# Estimated Vickers hardness and minimum optical phonon frequency of crystals that contain gallium

Below are the estimated Vickers hardness and minimum optical phonon frequency for 10 crystals that contain gallium. I computed every value with PET-MAD-S 1.6 in UPET.

| crystal | structure | estimated Vickers hardness (GPa) | min. optical phonon at Γ (cm⁻¹) |
|---|---|---|---|
| GaIn4As2P3 | R3m | 5 | 34 |
| GaIn3Sb3P | Amm2 | 4 | 37 |
| Ga3In2P5 | R3m | 6 | 45 |
| GaIn3As2N2 | Pmm2 | 6 | 49 |
| Ga2InSb3 | Imm2 | 4 | 50 |
| AlGa3Sb3P | Pmm2 | 5 | 56 |
| Al2Ga4AsP5 | Pmm2 | 7 | 63 |
| Al2GaAs3 | I-4m2 | 6 | 86 |
| AlGa3P2N2 | Cm | 9 | 101 |
| GaB3P4 | Cm | 17 | 131 |

I see a tendency for the estimated Vickers hardness to be higher where the minimum optical phonon frequency is higher. Compare AlGa3Sb3P and Ga3In2P5. The minimum optical phonon frequency of AlGa3Sb3P is higher (56 cm⁻¹ against 45 cm⁻¹), and still its estimated Vickers hardness is lower (5 GPa against 6 GPa).